### Minimum optical phonon frequency and volume per atom for a set of crystals of space group Pm

This table lists 14 crystals of space group Pm with their minimum optical phonon frequency and volume per atom. All values were calculated with PET-MAD-S 1.6 in UPET 0.3.1.

\begin{tabular}{lrr}
\hline
crystal & min. optical phonon at Γ (cm⁻¹) & volume per atom (Å³) \\
\hline
Zr2SbAs3S12 & 44.50 & 28.744 \\
Cd6TeSe3S2 & 28.98 & 28.595 \\
Ga6Sb3As2P & 49.06 & 25.295 \\
Si5GeP8 & -110.30 & 20.629 \\
Ba4ClF7 & 36.43 & 20.560 \\
Si7Ge & 95.76 & 20.486 \\
ZrSi3Ge4 & 42.74 & 19.434 \\
Pt4SiSn3 & 38.54 & 18.460 \\
Si2Sn3C3 & 100.54 & 16.843 \\
Al3Ga3Au2Ir2 & 58.45 & 16.524 \\
Ta4Nb4As3P5 & 67.09 & 16.453 \\
Pd3PtGe4 & 71.87 & 16.261 \\
Ga3SbN4 & 102.92 & 12.891 \\
Hf2TiCN2 & 105.80 & 11.257 \\
\hline
\end{tabular}

At the top end of the volume per atom range stands Zr2SbAs3S12 with 28.744 Å³. The bottom end is Hf2TiCN2 with 11.257 Å³. Across the table, a smaller volume per atom is mostly found in crystals whose minimum optical phonon frequency is higher. For Zr2SbAs3S12 and Si5GeP8 the tendency is reversed: minimum optical phonon frequency 44.50 cm⁻¹ against -110.30 cm⁻¹, volume per atom 28.744 Å³ against 20.629 Å³, so Zr2SbAs3S12 has the higher minimum optical phonon frequency but the larger volume per atom. Ga6Sb3As2P and Pt4SiSn3 form a further exception. The minimum optical phonon frequency of Ga6Sb3As2P, 49.06 cm⁻¹, is higher than the 38.54 cm⁻¹ of Pt4SiSn3, whereas the volume per atom of Ga6Sb3As2P, 25.295 Å³, is larger than the 18.460 Å³ of Pt4SiSn3. For the crystals that contain arsenic, 3 in number, the mean volume per atom is 23.497 Å³. The rest come to 18.358 Å³.

Phonon frequencies below zero in this table are imaginary frequencies written with a minus sign. They show that the structure is not stable in this form.